## Table of ionisation energy, minimum direct gap and electron affinity for films that contain boron

The table below lists the ionisation energy, minimum direct gap and electron affinity of 10 films that contain boron, all calculated with HSE06 in VASP. The crystal structures had been relaxed with PBE before these calculations.

```
crystal             crystal structure                    film  ionisation energy (eV)  minimum direct gap (eV)  electron affinity (eV)
Al5B5Sb2As8(11-20)                  –  9 Å, Sb at the surface                   5.161                     1.42                    4.13
BSb(110)                            –  8 Å, Sb at the surface                   5.237                     1.68                    4.27
B2PN(11-20)                       R3m                   8.7 Å                   5.325                     1.94                    4.17
AlBSbAs(11-20)                    R3m                   7.8 Å                   5.379                     1.54                    4.09
Al5B5As8P2(11-20)                   –   9 Å, P at the surface                   5.404                     1.53                    4.37
BAs(110)                  zinc blende                  20.4 Å                   5.498                     2.28                    4.46
Al2BAs3(11-20)                   P3m1                   7.7 Å                   5.614                     1.61                    4.09
AlGa2B2P5(11-20)                  R3m                   7.2 Å                   5.758                     1.86                    4.10
BP(110)                   zinc blende                  11.3 Å                   6.032                     1.97                    4.98
LaBO3(010)                     P2_1/m                   5.1 Å                   7.630                     5.30                    2.38
```

In this table the electron affinity and the ionisation energy are not related in any clear way. Of the crystals in the table, BP(110) has the largest electron affinity, at 4.98 eV, and LaBO3(010) has the smallest electron affinity, at 2.38 eV.